The calculations cover 9 crystals of space group P-3m1. They were run with SevenNet-l3i5+D3(BJ) in SevenNet. The table collects the resulting formation energy, volume per atom, density and Poisson's ratio.

| crystal | formation energy (eV/atom) | volume per atom (Å³) | density (g/cm³) | Poisson's ratio |
|---|---|---|---|---|
| CeCuSnH | −0.48 | 17.34 | 7.741 | 0.333 |
| CeCuSiH | −0.54 | 14.88 | 6.494 | 0.322 |
| CeCuGeH | −0.59 | 15.37 | 7.489 | 0.324 |
| Al2Cd2Se5 | −0.65 | 24.34 | 5.107 | 0.311 |
| AlGaCu2O4 | −1.72 | 10.50 | 5.686 | 0.332 |
| ZnAl2SnO6 | −2.17 | 11.17 | 4.965 | 0.276 |
| Ba3HfSn2O9 | −2.72 | 14.47 | 7.438 | 0.239 |
| Ba3Hf2SnO9 | −3.11 | 14.52 | 7.864 | 0.241 |
| LuScAl2O6 | −3.37 | 10.80 | 5.688 | 0.292 |

The range of the Poisson's ratio runs from 0.239 for Ba3HfSn2O9 to 0.333 for CeCuSnH. Crystals with a higher formation energy mostly have a higher Poisson's ratio as well. This is a tendency, not a strict rule. CeCuSiH and AlGaCu2O4 do not fit the tendency. CeCuSiH has a higher formation energy (−0.54 eV/atom, against −1.72 eV/atom for AlGaCu2O4). Its Poisson's ratio is lower all the same (0.322, against 0.332). Likewise, compare Ba3HfSn2O9 with LuScAl2O6. The formation energy of Ba3HfSn2O9 is −2.72 eV/atom, and that of LuScAl2O6 is −3.37 eV/atom. The higher formation energy belongs to Ba3HfSn2O9. The Poisson's ratio of Ba3HfSn2O9 is nevertheless lower, with 0.239 against 0.292. The series CeCuSiH 0.322, CeCuGeH 0.324, CeCuSnH 0.333 replaces one element by the next one down its group. The Poisson's ratio goes up every time.